Using SIESTA with LDA, we obtained the density, formation energy and volume per atom of 10 crystals that contain selenium, listed below. Unlike the other columns, the mean atomic mass follows from the composition. The calculations say nothing about whether each of these crystals can be made, and a few are so far only on paper.

```
crystal,mean atomic mass (u),density (g/cm³),formation energy (eV/atom),volume per atom (Å³)
GeSnSe2S2 (P2/m),69,5.177,-0.3552,22.10
Ge2Sn2SeS3 (Cm),70,5.248,-0.4528,22.06
GeSnSe2 (P4/mmm),87,6.016,-0.3407,24.10
Zn5Te4Se (Imm2),92,5.736,-0.2996,26.53
TiMoTe2Se2 (Pm),93,6.917,-0.6071,22.28
Cd6TeSe5 (P3m1),100,5.955,-0.4139,27.81
ZnHg3Se2S2 (Cm),111,7.304,-0.3288,25.27
CdHg4Se5 (Imm2),131,7.716,-0.2807,28.18
W2Te3Se (Imm2),138,9.866,-0.1129,23.27
Bi8TeSe3 (P3m1),170,9.143,-0.1514,30.82
```

Bi8TeSe3 shows the largest volume per atom in the table, at 30.82 Å³, while Ge2Sn2SeS3 shows the smallest, at 22.06 Å³. The volume per atom and the mean atomic mass broadly rise together: where the volume per atom is larger, the mean atomic mass is mostly higher. The trend does not hold for Zn5Te4Se and W2Te3Se. Although Zn5Te4Se has the larger volume per atom (26.53 Å³ versus 23.27 Å³), its mean atomic mass of 92 u is lower than the 138 u of W2Te3Se.